The table below lists the electron affinity, minimum direct gap and ionisation energy of 10 films that contain scandium, calculated with RPBE in SIESTA. Structure relaxation had been done in advance, with PBEsol.

| crystal | crystal structure | film | electron affinity (eV) | minimum direct gap (eV) | ionisation energy (eV) |
|---|---|---|---|---|---|
| YScN2(010) | C2/m | 8.3 Å | 1.98 | 0.3 | 2.296 |
| YSc2N3(110) | I4/mmm | 4.6 Å | 2.08 | 0.4 | 2.456 |
| ScN(110) | rock salt | 6.3 Å | 1.97 | 1.1 | 2.907 |
| YSc2InN4(100) | I-4m2 | 11.5 Å | 2.22 | 1.1 | 3.285 |
| Sc2AlN3(010) | C2/c | 13.9 Å | 3.10 | 0.8 | 3.582 |
| ScInN2(010) | Pna2_1 | 3.5 Å | 2.12 | 2.0 | 4.134 |
| ScGaInN3(11-20) | P3m1 | 9.5 Å | 3.94 | 0.2 | 4.138 |
| NaScO2(11-20) | R-3m | 6.3 Å | 0.80 | 3.4 | 4.191 |
| MgScGaO4(11-20) | R3m | 4.9 Å | 2.04 | 3.3 | 5.295 |
| ScPO4(110) | I4_1/amd | 7.0 Å | 3.45 | 4.1 | 7.557 |

On the whole, the ionisation energy tended to be higher where the minimum direct gap was larger. The trend did not hold for ScN(110) and ScGaInN3(11-20): ScN(110) had the larger minimum direct gap (1.1 eV, against 0.2 eV for ScGaInN3(11-20)), but its ionisation energy, 2.907 eV, was lower than that of ScGaInN3(11-20), 4.138 eV. At the top of the range for minimum direct gap was ScPO4(110) with 4.1 eV. At the bottom was ScGaInN3(11-20) with 0.2 eV. We split the table into the 3 crystals that contain oxygen and the rest. Their mean minimum direct gaps were 3.6 eV and 0.8 eV.